# Crystals of space group Imm2 and their calculated mean nearest-neighbour distance, minimum direct gap and density

For 6 crystals of space group Imm2, the mean nearest-neighbour distance, minimum direct gap and density listed here were obtained from calculations with PBE, carried out in VASP. The mean atomic mass given in the table is determined by the composition alone and does not derive from the calculations.

| crystal | mean nearest-neighbour distance (Å) | minimum direct gap (eV) | density (g/cm³) | mean atomic mass (u) |
|---|---|---|---|---|
| B5P3N2 | 1.7202 | 0.74 | 3.14 | 17.5 |
| ZrSiO4 | 1.7136 | 4.88 | 2.09 | 30.6 |
| ZrTi2SnO8 | 1.9841 | 1.79 | 5.09 | 36.1 |
| Si4Ge5Sn | 2.4416 | 0.34 | 4.24 | 59.4 |
| AlGa3InAs5 | 2.5104 | 0.20 | 4.85 | 72.6 |
| Pb5Se2S3 | 2.9780 | 0.52 | 7.56 | 129.0 |

A tendency is apparent: the density is mostly higher in those crystals where the mean nearest-neighbour distance is larger. The tendency does not hold for Si4Ge5Sn and ZrTi2SnO8. With a mean nearest-neighbour distance of 2.4416 Å, Si4Ge5Sn lies above ZrTi2SnO8 at 1.9841 Å, yet the density of Si4Ge5Sn is lower, with 4.24 g/cm³ against 5.09 g/cm³. The density ranges from 2.09 g/cm³ for ZrSiO4 to 7.56 g/cm³ for Pb5Se2S3.